# A table of outward shift of the neighbours and maximum shift of a host atom for point defects in crystals that contain aluminium

The 12 point defects in crystals that contain aluminium in the table were treated with SevenNet-l3i5 in SevenNet, and their outward shift of the neighbours and maximum shift of a host atom are given as calculated.

| crystal | crystal structure | defect | mean outward shift of neighbours (Å) | max. shift of a host atom (Å) |
|---|---|---|---|---|
| TiAlCo2 | P4/mmm | Al-on-Ti antisite, cell of 32 atoms | -0.007 | 0.038 |
| GaAlN2 | P3m1 | Ga-on-Al antisite (site 1 of 3), cell of 48 atoms | 0.050 | 0.059 |
| Al2CoAg | P4/mmm | Co-on-Ag antisite, cell of 32 atoms | -0.063 | 0.063 |
| Al2GaInN4 | Cm | Al-on-Ga antisite, cell of 32 atoms | -0.052 | 0.066 |
| Al5CuW2 | P4/mmm | W vacancy (next to 8 Al and 4 Cu), cell of 31 atoms | -0.053 | 0.099 |
| InAlN2 | R-3m | In-on-Al antisite, cell of 28 atoms | 0.138 | 0.139 |
| AlGaIn2P4 | R3m | Ga-on-In antisite (site 2 of 2), cell of 32 atoms | -0.120 | 0.143 |
| AlAs | zinc blende | Al vacancy, cell of 53 atoms | -0.204 | 0.204 |
| AlInO3 | R32 | Al-on-In antisite, cell of 40 atoms | -0.181 | 0.266 |
| Al2Ga2SiO8 | C2/m | O vacancy (next to 1 Ga and 2 Si), cell of 25 atoms | -0.070 | 0.462 |
| AlIn4P5 | R3m | P vacancy (site 1 of 5), cell of 29 atoms | -0.335 | 0.568 |
| Al2GaIn3Sb6 | P-4m2 | Sb vacancy (site 3 of 3), cell of 23 atoms | -0.229 | 1.053 |

The Sb vacancy in Al2GaIn3Sb6 has the largest maximum shift of a host atom in the table, at 1.053 Å, and the Al-on-Ti antisite in TiAlCo2 the smallest, at 0.038 Å. Ordered by outward shift of the neighbours, the crystals fall roughly into the reverse order of maximum shift of a host atom. The trend does not hold for the In-on-Al antisite in InAlN2 relative to the Co-on-Ag antisite in Al2CoAg. The outward shift of the neighbours is larger for the In-on-Al antisite in InAlN2 (0.138 Å) than for the Co-on-Ag antisite in Al2CoAg (-0.063 Å), while the maximum shift of a host atom is larger for the In-on-Al antisite in InAlN2 (0.139 Å) than for the Co-on-Ag antisite in Al2CoAg (0.063 Å).